# The ionisation energy, band gap and electron affinity of films with (001) faces

The table lists 6 films with (001) faces with their ionisation energy, band gap and electron affinity. All values were calculated with r2SCAN+rVV10 in VASP 6.6.1. Relaxation of the structures was done earlier, with PBEsol.

| crystal | crystal structure | film | ionisation energy (eV) | band gap (eV) | electron affinity (eV) |
|---|---|---|---|---|---|
| Sc4InN5(001) | I4/m | 4.5 Å | 4.0 | 1.88 | 2.2 |
| Ge(001) | diamond | 8.5 Å, H-capped | 5.0 | 1.56 | 3.4 |
| Bi2O3(001) | P-42_1c | 11.1 Å | 6.8 | 2.12 | 4.7 |
| TiO2(001) | C2/m | 12.5 Å | 7.3 | 3.01 | 4.3 |
| LuNbO4(001) | P2/c | 7.8 Å | 7.6 | 3.87 | 3.7 |
| Al2Ge2O7(001) | C2/c | 9.1 Å | 8.4 | 4.07 | 4.3 |

- The band gap ranges from 1.56 eV for Ge(001) to 4.07 eV for Al2Ge2O7(001).
- In general, a larger band gap goes with a higher ionisation energy.
- Compare Sc4InN5(001) with Ge(001). The band gap is 1.88 eV for Sc4InN5(001) and 1.56 eV for Ge(001). The ionisation energy is 4.0 eV for Sc4InN5(001) and 5.0 eV for Ge(001), so it is lower for the crystal with the larger band gap.